Results for films that contain cobalt: work function and density of states near the Fermi level

The following table lists 9 films that contain cobalt together with their work function and density of states near the Fermi level, values that were obtained from vdW-DF-cx calculations carried out in VASP 6.6.1. Before these calculations were carried out, the crystal structures had been relaxed with a different method, PBEsol.

```
crystal         crystal structure                     film  work function (eV)  DOS within 0.2 eV of the Fermi level (states/eV per atom)
V2CoRhGe2(100)             Pmn2_1                    7.4 Å                 4.7                                                      0.981
AlCo(110)               CsCl type                    8.0 Å                 5.0                                                      0.710
Ta3Co2Mo(110)                Fmm2                    8.5 Å                 4.5                                                      1.054
CoPtSi2(010)                    –  12 Å, Pt at the surface                 4.9                                                      0.310
MnCoGe2(100)                 C2/m                    5.5 Å                 4.4                                                      0.622
CoSi2(111)               fluorite                    9.2 Å                 5.3                                                      0.691
FeCo2Ni(110)               P4/mmm                    6.9 Å                 4.8                                                      1.233
VCoB2(100)                  I-4m2                    7.4 Å                 4.7                                                      0.716
CaCo2As2(101)              I4/mmm                   11.0 Å                 4.7                                                      0.705
```

Of all the crystals listed, FeCo2Ni(110) shows the highest density of states near the Fermi level (1.233 states/eV per atom), while the lowest density of states near the Fermi level belongs to CoPtSi2(010) (0.310 states/eV per atom). For the crystals considered here, knowing the work function says little about the density of states near the Fermi level, as no consistent relation between them can be seen.